Here we look at 16 carbon vacancies in crystals that contain carbon. For each of them the table gives the defect formation energy and outward shift of the neighbours, calculated with SevenNet-0 in SevenNet.

```
crystal,crystal structure,defect,defect formation energy (eV),mean outward shift of neighbours (Å)
Ta3WC2,P3m1,"C vacancy (next to 3 Ta and 3 W), cell of 23 atoms",0.88,-0.02
Si5SnC6,R3,"C vacancy (site 3 of 4), cell of 23 atoms",2.62,0.16
K2CaC2O6,R-3m,"C vacancy, cell of 32 atoms",7.71,-0.07
Sc3C2F,P-3m1,"C vacancy, cell of 23 atoms",1.66,0.07
SiGe4C5,Cm,"C vacancy (site 2 of 5), cell of 29 atoms",0.27,-0.14
Zr3TiC4,Pm-3m,"C vacancy (next to 6 Zr), cell of 31 atoms",1.49,0.08
MgTiCo6C2,P4/mmm,"C vacancy, cell of 39 atoms",1.02,-0.03
Si5GeC4,Imm2,"C vacancy (site 1 of 2), cell of 29 atoms",1.59,-0.05
Ta2NbC3,P-3m1,"C vacancy (next to 6 Ta), cell of 23 atoms",0.69,0.03
Sc2CO,R-3m,"C vacancy, cell of 27 atoms",1.75,0.06
TaNb2C3,P-3m1,"C vacancy (next to 3 Nb and 3 Ta), cell of 23 atoms",0.51,0.04
CrMoC2,P6_3/mmc,"C vacancy, cell of 31 atoms",-0.30,0.08
CO2,P4_12_12,"C vacancy, cell of 23 atoms",4.37,0.17
TaSiC2,P6_3mc,"C vacancy (next to 3 Si and 1 Ta), cell of 31 atoms",1.57,-0.07
Si6GeC5,Cm,"C vacancy (site 1 of 5), cell of 23 atoms",1.55,-0.08
SiC3,P-4m2,"C vacancy (next to 2 C and 2 Si), +1% biaxial strain in the (001) plane, cell of 31 atoms",0.90,0.19
```

The outward shift of the neighbours of the C vacancy in SiC3, 0.19 Å, is the largest in the table, while that of the C vacancy in SiGe4C5, −0.14 Å, is the smallest. No clear connection between the outward shift of the neighbours and the defect formation energy can be seen among the crystals listed. On average, the outward shift of the neighbours is −0.09 Å for the 3 crystals that contain germanium and 0.05 Å for the rest.

The defect energies are for neutral defects, with atoms taken from or returned to the pure elements.